Computed change in volume per atom, density of states near the Fermi level and substitution energy for a set of antimony-doped crystals

For 11 antimony-doped crystals, the table reports the change in volume per atom, density of states near the Fermi level and substitution energy. All entries come from r2SCAN calculations that we run in the unnamed plane-wave code.

| crystal | crystal structure | defect | change in volume (%) | DOS within 0.4 eV of the Fermi level (states/eV per atom) | substitution energy (eV) |
|---|---|---|---|---|---|
| Si5Ge3C2 | Cm | Sb-doped, cell of 30 atoms | 1.6 | 0.112 | 1.373 |
| Si3Ge2SnC2 | P3m1 | Sb-doped, cell of 32 atoms | 0.7 | 0.141 | 1.446 |
| WSiGe | C2/m | Sb-doped, cell of 36 atoms | 1.5 | 0.169 | 1.532 |
| CuPtAsS2 | Cmc2_1 | Sb-doped, cell of 30 atoms | 3.5 | 0.211 | 2.207 |
| RhGe | P2_13 | Sb-doped, cell of 32 atoms | 2.1 | 0.257 | 0.683 |
| LiRh2Si2 | P4/mbm | Sb-doped, cell of 30 atoms | 2.9 | 0.263 | 2.002 |
| ZrTiSi4 | Amm2 | Sb-doped, cell of 30 atoms | 2.3 | 0.293 | 1.135 |
| Co3PdSi3Ge | R3 | Sb-doped, cell of 32 atoms | 2.1 | 0.389 | 1.536 |
| TaNbMo4P6 | Cm | Sb-doped, cell of 24 atoms | 3.0 | 0.423 | 2.653 |
| Mg4P2Se | P4/mmm | Sb-doped, cell of 28 atoms | 2.4 | 0.447 | 3.206 |
| Y5Si3 | P6_3/mcm | Sb-doped, cell of 32 atoms | 0.9 | 0.576 | −0.828 |

The substitution energy and the change in volume per atom follow a common trend: where the substitution energy is higher, the change in volume per atom is usually larger too. One exception is Sb-doped Si3Ge2SnC2: its substitution energy is higher than that of Sb-doped RhGe (1.446 eV against 0.683 eV), yet its change in volume per atom is smaller (0.7 % against 2.1 %).